# Crystals that contain nitrogen: computed elastic constant C44 and shear modulus

Collected here are the elastic constant C44 and shear modulus of 19 crystals that contain nitrogen, as obtained from PET-OMat-S calculations in UPET 0.3.1.

| crystal | structure | C44 (GPa) | shear modulus (GPa) |
|---|---|---|---|
| Cr2Mo2CN3 | P3m1 | 214.8 | 206 |
| TiW2CN2 | P-6m2 | 204.4 | 233 |
| ZrHfMoN3 | P-3m1 | 176.5 | 92 |
| ZrTi3MoN5 | R3m | 171.2 | 126 |
| ZrHf4N5 | R-3m | 166.9 | 135 |
| ZrHf3CN3 | R3m | 163.3 | 147 |
| Nb2SiN3 | P-3m1 | 149.1 | 151 |
| Ti4BS2N | P-3m1 | 145.2 | 112 |
| Si4GePbN8 | I-4 | 143.1 | 110 |
| YHfN2 | P4/mmm | 137.4 | 143 |
| HfV5N6 | P-6m2 | 113.3 | 155 |
| TaCrN2 | P-6 | 111.1 | 103 |
| Al5P2N3 | R-3m | 106.3 | 76 |
| WMoN2 | P-6m2 | 87.7 | 131 |
| TiTaN | P3m1 | 85.5 | 102 |
| AlGa2As2N | I-4m2 | 55.0 | 46 |
| Ti5C2N3 | P-6m2 | 37.7 | 100 |
| In8P3N5 | P3m1 | 31.9 | 36 |
| Mn2In2N3Cl3 | P-6m2 | 14.2 | 13 |

In most cases, a crystal with a higher elastic constant C44 also has a higher shear modulus. An exception to the tendency is found in ZrHfMoN3 and HfV5N6, where the elastic constant C44 is higher for ZrHfMoN3 (176.5 GPa versus 113.3 GPa) while the shear modulus of ZrHfMoN3 is lower (92 GPa versus 155 GPa). At one end of the range lies TiW2CN2, with a shear modulus of 233 GPa. At the other lies Mn2In2N3Cl3, with 13 GPa.

Some of these crystals exist only on paper, and calculations like these do not show which of them can be made.